Computed surface energy and mean nearest-neighbour distance of films with (10-10) faces that contain tellurium

We calculated the surface energy and mean nearest-neighbour distance of 17 films with (10-10) faces that contain tellurium with MACE-MPA-0 in MACE, and the table collects the results.

```
crystal          crystal structure    film  surface energy (J/m²)  mean nearest-neighbour distance (Å)
CdTe(10-10)               wurtzite  16.2 Å                  0.156                                2.838
Sn3Te2Se(10-10)              P-3m1  11.4 Å                  0.238                                2.966
MnCdTe2(10-10)               P-3m1   7.3 Å                  0.170                                2.848
MnZnTe2(10-10)               P-3m1   3.6 Å                  0.276                                2.808
Sn3Te2S(10-10)               P-3m1   7.5 Å                  0.231                                2.885
HgTe(10-10)               wurtzite   4.0 Å                  0.078                                2.812
InTe(10-10)              NiAs type   7.5 Å                  0.165                                3.076
CrTe(10-10)              NiAs type   7.2 Å                  0.409                                2.823
NiPtTe2(10-10)               P-3m1   3.6 Å                  0.390                                2.660
PtTe2(10-10)             CdI2 type  14.0 Å                  0.511                                2.683
ScTe(10-10)              NiAs type   7.0 Å                  0.552                                2.898
SmTe(10-10)              NiAs type   3.8 Å                  0.547                                3.076
CdPbTe2(10-10)                R-3m   7.8 Å                  0.188                                2.929
Pb6Te5Se(10-10)              P-3m1   7.8 Å                  0.281                                3.027
MnNiTe2(10-10)               P-3m1  10.5 Å                  0.234                                2.653
CoNiTe4(10-10)               P-3m1   6.6 Å                  0.384                                2.515
MgTe(10-10)               wurtzite  15.8 Å                  0.287                                2.776
```

The mean nearest-neighbour distance and the surface energy vary here without a clear connection.